Calculated with PBEsol in VASP: product of resistivity and mean free path and mean nearest-neighbour distance for 7 crystals of space group R3m that contain silver.

```
crystal   resistivity × mean free path (×10⁻¹⁶ Ω m²)  mean nearest-neighbour distance (Å)
Co2NiAg                                         7.41                                2.452
NiCu2Ag                                         8.04                                2.513
Al2NiAg                                        10.15                                2.561
AlCu2Ag                                        10.09                                2.570
Cu2AgPt                                         8.64                                2.572
Al2Cu2Ag                                       10.00                                2.594
Al2CuAg2                                       10.39                                2.639
```

Al2CuAg2 has the largest product of resistivity and mean free path at 10.39 ×10⁻¹⁶ Ω m². Co2NiAg has the smallest product of resistivity and mean free path at 7.41 ×10⁻¹⁶ Ω m². On the whole, mean nearest-neighbour distance follows product of resistivity and mean free path: the larger the product of resistivity and mean free path, the larger the mean nearest-neighbour distance, with exceptions. Al2NiAg and Cu2AgPt go against this: Al2NiAg has the larger product of resistivity and mean free path (10.15 ×10⁻¹⁶ Ω m² against 8.64 ×10⁻¹⁶ Ω m²) but the smaller mean nearest-neighbour distance (2.561 Å against 2.572 Å). The 4 crystals that contain aluminium have a mean product of resistivity and mean free path of 10.16 ×10⁻¹⁶ Ω m², the rest 8.03 ×10⁻¹⁶ Ω m².